Data memo: band gap, lattice parameter a and density of crystals with the half-Heusler structure that contain bismuth

Scope: 9 crystals with the half-Heusler structure that contain bismuth. Quantities: band gap, lattice parameter a and density. Method: r2SCAN, run in the unnamed code. The mean atomic mass is not a calculated result. It follows from the chemical formula.

```
crystal  band gap (eV)   a (Å)  mean atomic mass (u)  density (g/cm³)
LuPtBi            0.00  6.6213                   193             13.2
DyPtBi            0.00  6.7157                   189             12.4
LaPtBi            0.00  6.9376                   181             10.8
YPtBi             0.00  6.7033                   164             10.9
HfRhBi            0.52  6.3789                   163             12.5
ZrCoBi            1.14  6.1840                   120             10.1
VFeBi             0.64  5.8906                   105             10.3
MgCuBi            0.00  6.3587                    99              7.7
LiMgBi            0.00  6.5058                    80              5.8
```

LaPtBi has the largest lattice parameter a in the table, 6.9376 Å, and VFeBi the smallest, 5.8906 Å. Sorting by band gap shows a tendency: a larger band gap is usually paired with a smaller lattice parameter a.

The tendency does not hold for HfRhBi and MgCuBi. Although HfRhBi has the larger band gap, 0.52 eV against 0.00 eV, its lattice parameter a of 6.3789 Å is larger than the 6.3587 Å of MgCuBi. The 4 crystals that contain platinum have a mean lattice parameter a of 6.7445 Å. The others average 6.2636 Å.